Computed lattice parameter a and density of states at the Fermi level across crystals of space group Fm-3m that contain oxygen

For 7 crystals of space group Fm-3m that contain oxygen, we calculated lattice parameter a and density of states at the Fermi level with PBEsol, using VASP. The results are given in the following table. The mean atomic mass listed in the table is not a calculated result. It follows directly from the chemical formula.

```
crystal	mean atomic mass (u)	a (Å)	DOS at the Fermi level (states/eV per atom)
ZrTaPb2O6	78	8.19	0.43
HfTaPb2O6	87	8.15	0.45
TiTaPb2O6	74	7.97	0.28
Sr2TiTaO6	50	7.93	0.21
Ca2TiTaO6	40	7.84	0.20
SrEuTi2O6	43	7.77	0.43
Y2TiCoO6	38	7.53	0.24
```

There is a general tendency for the mean atomic mass to be higher in crystals whose lattice parameter a is larger. An exception is found in ZrTaPb2O6 and HfTaPb2O6. The lattice parameter a is 8.19 Å for ZrTaPb2O6 and 8.15 Å for HfTaPb2O6, so ZrTaPb2O6 has the larger lattice parameter a, while its mean atomic mass, 78 u, is lower than that of HfTaPb2O6, 87 u. The largest lattice parameter a in the table belongs to ZrTaPb2O6, at 8.19 Å, and the smallest to Y2TiCoO6, at 7.53 Å.